Table of basal-plane thermal expansion coefficient at 300 K and minimum optical phonon frequency for crystals that contain beryllium

For 19 crystals that contain beryllium the calculated basal-plane thermal expansion coefficient at 300 K and minimum optical phonon frequency are given below. The calculations used PET-OMAD-S and were run in UPET 0.3.1.

```
crystal	structure	basal-plane thermal expansion coefficient at 300 K (×10⁻⁶/K)	min. optical phonon at Γ (cm⁻¹)
BeO	wurtzite	5.85	299.5
LiBeP	P4/nmm	18.08	203.0
ZrBeSi	P6_3/mmc	10.71	183.7
BeS	wurtzite	4.83	154.0
ZnBeS2	P-4m2	5.96	145.1
HfBeSi	P6_3/mmc	8.92	134.2
LiBeAs	P4/nmm	18.82	113.5
ZnBeS2	P3m1	5.85	110.5
CaBe2As2	P-3m1	11.91	92.8
BeF2	P3_121	21.84	86.6
MgBeSe2	P3m1	2.35	71.1
BeTe	wurtzite	6.69	67.2
Zn2BeS3	P3m1	6.75	65.2
BeHgS2	R3m	15.83	63.7
ZnBeTeSe	R3m	9.29	58.9
BeCl2	P3_121	30.57	51.0
LiBeSb	P4/nmm	20.70	38.6
MgZnBeTe3	P3m1	7.81	34.9
ZnBeCdTe3	P3m1	-0.20	31.2
```

Minimum optical phonon frequency and basal-plane thermal expansion coefficient at 300 K do not appear to be connected in any clear way here. Of all entries, BeO shows the highest minimum optical phonon frequency (299.5 cm⁻¹) and ZnBeCdTe3 the lowest (31.2 cm⁻¹). When one element is replaced by the next one down its group, the minimum optical phonon frequency goes down every time: LiBeP 203.0 cm⁻¹, LiBeAs 113.5 cm⁻¹, LiBeSb 38.6 cm⁻¹.